Here we have 17 cobalt vacancies in crystals that contain cobalt. Their maximum shift of a host atom and maximum atomic spin moment were computed with PBE, using VASP.

| crystal | crystal structure | defect | max. shift of a host atom (Å) | max. spin moment of an atom (μB) |
|---|---|---|---|---|
| AlCo | P4/mmm | Co vacancy, −0.5% biaxial strain in the (001) plane, cell of 31 atoms | 0.064 | 0.098 |
| CoPdO2 | R-3m | Co vacancy, cell of 27 atoms | 0.114 | 0.204 |
| NaCoO2 | R-3m | Co vacancy, cell of 27 atoms | 0.234 | 0.355 |
| LiCoO2 | R-3m | Co vacancy, cell of 27 atoms | 0.191 | 0.356 |
| Al2CoNi | Imm2 | Co vacancy (site 1 of 3), cell of 23 atoms | 0.067 | 0.615 |
| HfCo2 | cubic Laves | Co vacancy, cell of 23 atoms | 0.034 | 0.781 |
| ZnCoO3 | R-3 | Co vacancy, cell of 39 atoms | 0.354 | 0.988 |
| BeCo | CsCl type | Co vacancy, cell of 31 atoms | 0.037 | 1.130 |
| CoIr | R-3m | Co vacancy, −1.5% biaxial strain in the (0001) plane, cell of 31 atoms | 0.018 | 1.536 |
| CoRh | R-3m | Co vacancy, cell of 31 atoms | 0.028 | 1.933 |
| CoO | R-3m | Co vacancy, cell of 27 atoms | 0.187 | 2.379 |
| FeCo4 | I4/mmm | Co vacancy (next to 8 Co and 4 Fe), cell of 24 atoms | 0.031 | 2.603 |
| Al3FeCo4 | Im-3m | Co vacancy, cell of 31 atoms | 0.072 | 2.650 |
| Fe2Co3 | I4/mmm | Co vacancy (8-fold site), cell of 24 atoms | 0.075 | 2.756 |
| Fe3Co2Ni | Cmmm | Co vacancy, cell of 23 atoms | 0.156 | 2.787 |
| FeCo2Si | Heusler | Co vacancy, cell of 31 atoms | 0.131 | 2.802 |
| MnCo2Ge | Heusler | Co vacancy, cell of 31 atoms | 0.111 | 3.151 |

At one end of the maximum shift of a host atom range we find the Co vacancy in ZnCoO3 with 0.354 Å, and at the other end the Co vacancy in CoIr with 0.018 Å. In this table, the maximum atomic spin moment and the maximum shift of a host atom show no clear relation to each other.